Films that contain aluminium: work function and mean nearest-neighbour distance

The following table gives the calculated work function and mean nearest-neighbour distance for each of 16 films that contain aluminium. All values were obtained with PBE in SIESTA.

```json
[
  {"crystal": "AlN(110)", "crystal structure": "rock salt", "film": "4.3 Å", "work function (eV)": 4.296, "mean nearest-neighbour distance (Å)": 2.0042},
  {"crystal": "Al4Ni3(110)", "crystal structure": "C2/m", "film": "10.9 Å", "work function (eV)": 4.057, "mean nearest-neighbour distance (Å)": 2.3961},
  {"crystal": "AlCoNi(11-20)", "crystal structure": "P3m1", "film": "5.2 Å", "work function (eV)": 4.008, "mean nearest-neighbour distance (Å)": 2.3985},
  {"crystal": "Al4NiCu2Ag(110)", "crystal structure": "–", "film": "8 Å, Ni at the surface", "work function (eV)": 3.615, "mean nearest-neighbour distance (Å)": 2.4272},
  {"crystal": "AlNi(110)", "crystal structure": "CsCl type", "film": "8.1 Å", "work function (eV)": 4.564, "mean nearest-neighbour distance (Å)": 2.4621},
  {"crystal": "Al4CuRh(100)", "crystal structure": "I422", "film": "12.0 Å", "work function (eV)": 4.029, "mean nearest-neighbour distance (Å)": 2.5255},
  {"crystal": "MgAl2Cu(001)", "crystal structure": "–", "film": "7 Å, Al at the surface", "work function (eV)": 3.805, "mean nearest-neighbour distance (Å)": 2.5422},
  {"crystal": "AlRh(110)", "crystal structure": "CsCl type", "film": "12.7 Å", "work function (eV)": 4.690, "mean nearest-neighbour distance (Å)": 2.5603},
  {"crystal": "AlRu(110)", "crystal structure": "CsCl type", "film": "4.2 Å", "work function (eV)": 4.555, "mean nearest-neighbour distance (Å)": 2.5976},
  {"crystal": "AlPd(110)", "crystal structure": "CsCl type", "film": "10.8 Å", "work function (eV)": 4.582, "mean nearest-neighbour distance (Å)": 2.6051},
  {"crystal": "Al2Cu3Sn10(110)", "crystal structure": "–", "film": "8 Å, Al at the surface", "work function (eV)": 3.966, "mean nearest-neighbour distance (Å)": 2.6513},
  {"crystal": "TiTaAlRu(110)", "crystal structure": "–", "film": "9 Å, Al at the surface", "work function (eV)": 4.190, "mean nearest-neighbour distance (Å)": 2.6815},
  {"crystal": "Al2CuAg2(001)", "crystal structure": "C2/m", "film": "4.6 Å", "work function (eV)": 3.924, "mean nearest-neighbour distance (Å)": 2.7259},
  {"crystal": "TiAl2(010)", "crystal structure": "–", "film": "12 Å, Al at the surface", "work function (eV)": 3.983, "mean nearest-neighbour distance (Å)": 2.7280},
  {"crystal": "AlAg(11-20)", "crystal structure": "R-3m", "film": "7.4 Å", "work function (eV)": 4.158, "mean nearest-neighbour distance (Å)": 2.7793},
  {"crystal": "TaAl(010)", "crystal structure": "Cmmm", "film": "6.3 Å", "work function (eV)": 3.853, "mean nearest-neighbour distance (Å)": 2.8023}
]
```

The work function ranges from 3.615 eV for Al4NiCu2Ag(110) to 4.690 eV for AlRh(110). For these crystals, knowing the mean nearest-neighbour distance tells us little about the work function. Averaged over the 5 crystals that contain copper, the work function is 3.868 eV. For the remaining crystals the mean is 4.267 eV.